Volume per atom, band gap and formation energy of crystals of space group R3 that contain germanium

The table lists the volume per atom, band gap and formation energy of 10 crystals of space group R3 that contain germanium, calculated with PBE in CP2K. Unlike the other columns, the mean atomic mass comes from the formula alone.

| crystal | mean atomic mass (u) | volume per atom (Å³) | band gap (eV) | formation energy (eV/atom) |
|---|---|---|---|---|
| HfZn2GeO6 | 47.8 | 10.9 | 2.802 | −2.0499 |
| MgGeSn2O6 | 43.0 | 12.9 | 1.783 | −1.5324 |
| Ta3V3GaGe | 104.8 | 15.6 | 0.000 | −0.1508 |
| SiGe7 | 67.1 | 21.8 | 0.000 | 0.1544 |
| Si7Ge | 33.7 | 18.8 | 0.000 | 0.1742 |
| Ru4Si3Ge | 70.1 | 13.7 | 0.185 | −0.4990 |
| Ni4Si3Ge | 49.0 | 12.0 | 0.000 | −0.3018 |
| Mg2ZrGeO6 | 30.8 | 11.1 | 3.591 | −2.5033 |
| Al2GeSnO6 | 34.1 | 10.7 | 1.219 | −1.9646 |
| Ti3V3GaGe | 54.8 | 14.9 | 0.000 | −0.2677 |

- Averaged over the 4 crystals that contain oxygen, the band gap is 2.349 eV. The remaining crystals average 0.031 eV.
- The formation energy and the band gap broadly run in opposite directions: crystals with a higher formation energy generally have a smaller band gap.
- For MgGeSn2O6 and Al2GeSnO6 the order is different: MgGeSn2O6 has the higher formation energy (−1.5324 eV/atom versus −1.9646 eV/atom), while its band gap (1.783 eV) is larger than that of Al2GeSnO6 (1.219 eV).